Computed band gap and mean nearest-neighbour distance of crystals of space group P-42m

The table below lists the band gap and mean nearest-neighbour distance of 15 crystals of space group P-42m, calculated with PBEsol in Quantum ESPRESSO 7.5.

| crystal | band gap (eV) | mean nearest-neighbour distance (Å) |
|---|---|---|
| ScAl2BN4 | 2.23 | 1.767 |
| YAl2GaN4 | 1.83 | 1.971 |
| Zr2HfTiO8 | 3.45 | 1.994 |
| Au8SO3 | 0.39 | 2.057 |
| Zr3HfO8 | 4.13 | 2.071 |
| B4Sb2AsP | 0.69 | 2.078 |
| Al4As2PN | 0.00 | 2.149 |
| Li2VCuS4 | 1.23 | 2.246 |
| Li2AuAsS4 | 0.25 | 2.294 |
| Ga5CuSe8 | 0.48 | 2.404 |
| Zn4TeSe2S | 0.99 | 2.410 |
| Ga4Sb2AsP | 0.00 | 2.469 |
| Al4Sb2AsP | 0.59 | 2.483 |
| ZrHf3Se8 | 0.36 | 2.648 |
| In4Sb2AsP | 0.00 | 2.656 |

- The 3 crystals that contain oxygen have a mean band gap of 2.66 eV, against 0.72 eV for the others.
- On the whole, the mean nearest-neighbour distance runs against the band gap: where the band gap is larger, the mean nearest-neighbour distance is usually smaller.
- This does not hold for Al4Sb2AsP and Al4As2PN. Although the band gap of Al4Sb2AsP is larger (0.59 eV compared with 0.00 eV), its mean nearest-neighbour distance is larger (2.483 Å compared with 2.149 Å).

With PBEsol, calculated band gaps tend to be smaller than the measured values.